# Debye temperature and band gap calculated for crystals of four elements

We report here the Debye temperature and band gap of 10 crystals of four elements, as calculated at the PBEsol level in ABINIT.

<table>
<tr><th>crystal</th><th>elastic Debye temperature (K)</th><th>band gap (eV)</th></tr>
<tr><td>TiTaCN (P4/mmm)</td><td>695.0</td><td>0.000</td></tr>
<tr><td>Al2GaP2N (Cm)</td><td>549.7</td><td>0.379</td></tr>
<tr><td>ScAlGa2N4 (Cmmm)</td><td>796.4</td><td>0.377</td></tr>
<tr><td>Al3InSb3As (R3m)</td><td>270.7</td><td>0.506</td></tr>
<tr><td>GaBSbP (P3m1)</td><td>440.9</td><td>0.569</td></tr>
<tr><td>Y2ScAlN4 (Cmmm)</td><td>693.1</td><td>0.316</td></tr>
<tr><td>AlBAsN (R3m)</td><td>704.5</td><td>0.173</td></tr>
<tr><td>Al2GaAs2P (Cm)</td><td>395.8</td><td>1.311</td></tr>
<tr><td>Zn3HgSe2S2 (P3m1)</td><td>249.3</td><td>0.694</td></tr>
<tr><td>Al2BAs2P (P3m1)</td><td>471.6</td><td>0.618</td></tr>
</table>

ScAlGa2N4 shows the highest Debye temperature (796.4 K) and Zn3HgSe2S2 the lowest (249.3 K). Crystals with a higher Debye temperature generally have a smaller band gap. ScAlGa2N4 and TiTaCN depart from this pattern: with 796.4 K against 695.0 K, ScAlGa2N4 has the higher Debye temperature, yet its band gap of 0.377 eV is larger than the 0.000 eV found for TiTaCN. The same holds for Al2BAs2P relative to Al3InSb3As. Although the Debye temperature of Al2BAs2P (471.6 K) is higher than that of Al3InSb3As (270.7 K), the band gap of Al2BAs2P (0.618 eV) is larger than that of Al3InSb3As (0.506 eV). Separating the table into the 5 crystals that contain nitrogen and the others gives mean Debye temperatures of 687.7 K and 365.7 K respectively.